This table contains the surface energy, minimum direct gap and electron affinity of 9 films with (110) faces that contain arsenic. All values were obtained from calculations with r2SCAN in VASP.

| crystal | crystal structure | film | surface energy (J/m²) | minimum direct gap (eV) | electron affinity (eV) |
|---|---|---|---|---|---|
| LiMgAs(110) | half-Heusler | 4.4 Å | 0.695 | 2.099 | 2.63 |
| Ga3AsN2(110) | Cmc2_1 | 10.3 Å | 0.924 | 1.741 | 4.09 |
| CdSnAs2(110) | I-42d | 4.3 Å | 0.479 | 1.379 | 4.19 |
| InAs(110) | zinc blende | 17.2 Å | 0.571 | 0.716 | 4.36 |
| Al2AsP(110) | Pmn2_1 | 13.6 Å | 0.834 | 2.082 | 3.79 |
| BeSiAs2(110) | I-42d | 7.5 Å | 0.994 | 1.245 | 4.74 |
| MgSiAs2(110) | I-42d | 10.5 Å | 0.746 | 1.165 | 4.23 |
| BiAsSe(110) | Pnma | 8.7 Å | 0.257 | 1.244 | 3.77 |
| YAsO4(110) | I4_1/amd | 5.0 Å | 0.978 | 4.277 | 3.64 |

The largest minimum direct gap in the table belongs to YAsO4(110), at 4.277 eV, while the smallest is that of InAs(110), at 0.716 eV. The minimum direct gap and the electron affinity tend to move in opposite directions: crystals with a larger minimum direct gap mostly show a smaller electron affinity.

The tendency does not hold for Ga3AsN2(110) and BiAsSe(110). The minimum direct gap is 1.741 eV for Ga3AsN2(110) and 1.244 eV for BiAsSe(110), but the electron affinity of Ga3AsN2(110), 4.09 eV, is larger than the 3.77 eV of BiAsSe(110). Another case of this kind concerns BeSiAs2(110) and MgSiAs2(110). Of the two, BeSiAs2(110) has the larger minimum direct gap, 1.245 eV as opposed to 1.165 eV, whereas its electron affinity is larger: 4.74 eV against 4.23 eV for MgSiAs2(110).